## Degree of spin polarisation near the Fermi level and mean nearest-neighbour distance for a set of crystals that contain hydrogen

The table below lists the degree of spin polarisation near the Fermi level and mean nearest-neighbour distance of 15 crystals that contain hydrogen. All values were calculated with PBE in GPAW.

| crystal | structure | degree of spin polarisation (%) | mean nearest-neighbour distance (Å) |
|---|---|---|---|
| LaCeH6 | R-3m | 99.1 | 2.35 |
| MgFeSn2H6 | Amm2 | 32.5 | 1.69 |
| K2LiFeH6 | P4/mmm | 80.7 | 1.95 |
| TiFeH2 | Pmma | 15.2 | 1.77 |
| VSnH3 | Cmcm | 40.0 | 1.79 |
| MgMnSn2H6 | Amm2 | 34.4 | 1.70 |
| TiFeH2 | Cmmm | 8.5 | 1.85 |
| TiHI | P6_3/mmc | 99.6 | 2.15 |
| K2FeCuH6 | P4/mmm | 78.9 | 1.88 |
| HfVH3 | Cmcm | 24.8 | 1.86 |
| FeCu2H6 | Fm-3m | 66.4 | 1.71 |
| K2FeAgH6 | P4/mmm | 80.0 | 1.94 |
| Mn4H5 | P-42m | 39.3 | 1.77 |
| CrHI | P6_3/mmc | 100.0 | 2.09 |
| K2FeAuH6 | P4/mmm | 80.3 | 1.93 |

The degree of spin polarisation near the Fermi level mostly follows the mean nearest-neighbour distance. Crystals whose mean nearest-neighbour distance is larger generally show a higher degree of spin polarisation near the Fermi level. The trend does not hold for HfVH3 compared with FeCu2H6. Although HfVH3 has the larger mean nearest-neighbour distance, 1.86 Å against 1.71 Å, its degree of spin polarisation near the Fermi level of 24.8 % is lower than the 66.4 % of FeCu2H6. The highest degree of spin polarisation near the Fermi level in the table belongs to CrHI, at 100.0 %. At the other end, TiFeH2 (Cmmm) has the lowest degree of spin polarisation near the Fermi level, at 8.5 %.